Below are volume per atom, density, formation energy and minimum direct gap of 14 crystals of space group Pmm2. All values come from r2SCAN calculations run in VASP.

| crystal | volume per atom (Å³) | density (g/cm³) | formation energy (eV/atom) | minimum direct gap (eV) |
|---|---|---|---|---|
| Zr3HfO8 | 11.21 | 7.160 | -3.801 | 4.8 |
| Sr2HfTiO6 | 13.02 | 6.346 | -3.594 | 3.1 |
| NaZr2AlO6 | 13.29 | 4.103 | -3.108 | 2.9 |
| Ca2TiSnO6 | 12.52 | 4.547 | -2.904 | 3.6 |
| Zr2AlAgO6 | 13.42 | 5.112 | -2.831 | 2.1 |
| Li2TaNbO6 | 12.33 | 5.168 | -2.806 | 3.0 |
| ZrHfGe2O6 | 13.79 | 6.152 | -2.478 | 2.2 |
| KGaSO | 20.47 | 3.182 | -1.386 | 0.6 |
| BaPbPBr | 44.70 | 4.229 | -0.975 | 1.2 |
| AlCuSeS | 19.85 | 4.216 | -0.852 | 1.6 |
| Al4As3P | 22.24 | 3.394 | -0.657 | 1.8 |
| Zn2Cd2Te2SeS | 27.76 | 5.397 | -0.654 | 1.0 |
| GaCuSeS | 20.13 | 5.038 | -0.630 | 0.5 |
| InCuSeS | 22.84 | 5.261 | -0.597 | 0.2 |

- The minimum direct gap ranges from 0.2 eV for InCuSeS to 4.8 eV for Zr3HfO8.
- Where the minimum direct gap is larger, the formation energy is lower in most cases.
- The comparison between Al4As3P and KGaSO breaks the pattern. The minimum direct gap is 1.8 eV for Al4As3P and 0.6 eV for KGaSO, but the formation energy of Al4As3P, -0.657 eV/atom, is higher than the -1.386 eV/atom found for KGaSO.
- Crystals that contain sulfur, 5 in all, show a mean minimum direct gap of 0.8 eV. For the others the mean is 2.7 eV.